# Computed values of minimum direct gap, ionisation energy and electron affinity for films with (11-20) faces

This entry records calculated minimum direct gap, ionisation energy and electron affinity for 14 films with (11-20) faces. All values were obtained with HSE06@PBE as implemented in GPAW. All calculations start from geometries relaxed with PBE.

| crystal | crystal structure | film | minimum direct gap (eV) | ionisation energy (eV) | electron affinity (eV) |
|---|---|---|---|---|---|
| LiCl(11-20) | wurtzite | 13.7 Å | 7.114 | 8.602 | 1.488 |
| KCaCO3F(11-20) | P-6m2 | 5.2 Å | 5.525 | 6.982 | 1.456 |
| BeTe(11-20) | wurtzite | 14.0 Å | 3.001 | 5.653 | 2.822 |
| MgZnSe2(11-20) | R3m | 16.6 Å | 2.834 | 6.572 | 3.738 |
| Al5B5As2N8(11-20) | – | 7 Å, As at the surface | 2.681 | 5.919 | 3.495 |
| ZnCdSeS(11-20) | R3m | 6.1 Å | 2.653 | 6.467 | 3.814 |
| NaBiSeS(11-20) | R3m | 8.3 Å | 2.552 | 5.308 | 2.948 |
| GaP(11-20) | wurtzite | 11.6 Å | 2.461 | 5.824 | 3.642 |
| Mg2Cd2TeSe3(11-20) | P3m1 | 11.0 Å | 2.426 | 6.283 | 3.857 |
| ZnCdTe2(11-20) | P3m1 | 9.0 Å | 2.407 | 5.871 | 3.464 |
| AlGa2As3(11-20) | P3m1 | 10.2 Å | 1.759 | 5.456 | 4.022 |
| AgSbTeSe(11-20) | P3m1 | 8.5 Å | 1.531 | 5.444 | 4.039 |
| AlGa2P3(11-20) | P3m1 | 5.8 Å | 1.405 | 5.995 | 4.784 |
| KBiO3(11-20) | R-3c | 6.0 Å | 1.267 | 7.074 | 5.807 |

A larger electron affinity generally goes together with a smaller minimum direct gap in this table. ZnCdSeS(11-20) and ZnCdTe2(11-20) run against this tendency. ZnCdSeS(11-20) has the larger electron affinity of the two (3.814 eV against 3.464 eV), yet its minimum direct gap is larger (2.653 eV against 2.407 eV).